Computed distance to the site's neighbours and substitution energy for a set of vanadium-doped crystals

For 7 vanadium-doped crystals, the distance to the site's neighbours and substitution energy were calculated with PBEsol. The program used was VASP. The table below shows the results.

<table>
<tr><th>crystal</th><th>crystal structure</th><th>defect</th><th>mean distance to neighbours (Å)</th><th>substitution energy (eV)</th></tr>
<tr><td>WMoO6</td><td>P4cc</td><td>V-doped, cell of 32 atoms</td><td>1.830</td><td>1.911</td></tr>
<tr><td>SrTiO3</td><td>cubic perovskite</td><td>V-doped, cell of 40 atoms</td><td>1.908</td><td>2.199</td></tr>
<tr><td>Ti4C3N</td><td>Pm-3m</td><td>V-doped, cell of 32 atoms</td><td>2.110</td><td>1.132</td></tr>
<tr><td>TiMoC2</td><td>R-3m</td><td>V-doped, cell of 28 atoms</td><td>2.113</td><td>-0.871</td></tr>
<tr><td>TaNb2N3</td><td>P-6m2</td><td>V-doped, +1.5% biaxial strain in the (0001) plane, cell of 24 atoms</td><td>2.197</td><td>0.523</td></tr>
<tr><td>ZnSnP2</td><td>I-42d</td><td>V-doped, cell of 32 atoms</td><td>2.314</td><td>0.737</td></tr>
<tr><td>Cs2PtBr6</td><td>Fm-3m</td><td>V-doped, cell of 36 atoms</td><td>2.472</td><td>-1.979</td></tr>
</table>

The substitution energy is highest for V-doped SrTiO3, at 2.199 eV, and lowest for V-doped Cs2PtBr6, at -1.979 eV. Crystals with a larger distance to the site's neighbours mostly have a lower substitution energy. This is a tendency, not a strict rule. Compare V-doped ZnSnP2 and V-doped TiMoC2. V-doped ZnSnP2 has the larger distance to the site's neighbours, 2.314 Å against 2.113 Å. Its substitution energy, however, is higher: 0.737 eV against -0.871 eV. Compare V-doped Ti4C3N and V-doped TiMoC2. Their distances to the site's neighbours are close, 2.110 Å against 2.113 Å. Their substitution energies are not: 1.132 eV against -0.871 eV. The defects are neutral, and their energies are for atoms exchanged with the pure elements.